Calculated minimum direct gap, formation energy and mean nearest-neighbour distance of crystals that contain oxygen

Below are calculated values of minimum direct gap, formation energy and mean nearest-neighbour distance for 11 crystals that contain oxygen. The calculations used PW91 in VASP.

| crystal | minimum direct gap (eV) | formation energy (eV/atom) | mean nearest-neighbour distance (Å) |
|---|---|---|---|
| Na3AuO (Pm-3m) | 1.04 | -0.89 | 2.50 |
| Li3AuO (Pm-3m) | 1.06 | -1.26 | 2.15 |
| TaSbO5 (Pm) | 1.75 | -2.11 | 1.94 |
| KLiTaNbO6 (R3) | 2.69 | -2.67 | 2.01 |
| SrCaTiSnO6 (Pmmm) | 2.94 | -2.71 | 2.14 |
| LaAlO3 (P3m1) | 2.52 | -2.87 | 2.04 |
| SrAl2B2O7 (R32) | 4.73 | -2.96 | 1.56 |
| Ca2ScNbO6 (P4/mmm) | 1.37 | -3.03 | 2.13 |
| MgAl2O4 (spinel) | 5.20 | -3.10 | 1.94 |
| Ba2ScNbO6 (P4/mmm) | 0.59 | -3.11 | 2.20 |
| ScAlO3 (R-3c) | 3.91 | -3.28 | 1.93 |

The minimum direct gap is largest for MgAl2O4, with 5.20 eV. It is smallest for Ba2ScNbO6, with 0.59 eV. A larger mean nearest-neighbour distance usually goes with a smaller minimum direct gap here. This is a tendency, not a strict rule. SrCaTiSnO6 has a larger mean nearest-neighbour distance than TaSbO5, at 2.14 Å against 1.94 Å. Yet its minimum direct gap is larger, at 2.94 eV against 1.75 eV.